# Crystals that contain oxygen: computed effective hole mass, effective electron mass and band gap

For 14 crystals that contain oxygen, the effective hole mass, effective electron mass and band gap were calculated with mBJ using VASP 6.6.1. The values are given below. The crystal structures had been relaxed beforehand with PBE, a different method from the one used here.

| crystal | structure | hole mass (mₑ) | electron mass (mₑ) | band gap (eV) |
|---|---|---|---|---|
| MgZnSnO4 | Pmc2_1 | 4.87 | 0.375 | 3.55 |
| NaLiNb2O6 | R3 | 4.00 | 1.780 | 3.92 |
| HfCd2PbO6 | I4/m | 3.17 | 0.310 | 2.23 |
| Ca4SnPbO8 | P2/m | 3.11 | 0.760 | 3.06 |
| MnPbO4 | Cmmm | 2.67 | 0.236 | 0.36 |
| MgZr2ZnO6 | R3 | 2.29 | 1.645 | 5.24 |
| HgSiO3 | C2/m | 2.22 | 0.356 | 1.58 |
| AlGaIn2O6 | R3 | 2.17 | 0.314 | 3.81 |
| TiSi2SnO8 | Pmmm | 2.10 | 1.123 | 2.38 |
| LuScO3 | C2/m | 1.94 | 1.706 | 5.12 |
| SiGeSn2O8 | P-1 | 1.87 | 0.297 | 2.87 |
| ZrHfO4 | P-4m2 | 1.59 | 1.264 | 5.31 |
| YAgO2 | R-3m | 1.40 | 0.452 | 2.75 |
| Mg2HgO3 | Immm | 1.39 | 0.335 | 1.22 |

In terms of effective electron mass, NaLiNb2O6 comes out on top with 1.780 mₑ, and MnPbO4 at the bottom with 0.236 mₑ. A larger effective electron mass mostly goes together with a larger band gap in this table. An exception is found for TiSi2SnO8 and AlGaIn2O6: TiSi2SnO8 has the larger effective electron mass of the two (1.123 mₑ against 0.314 mₑ), yet its band gap is smaller (2.38 eV against 3.81 eV).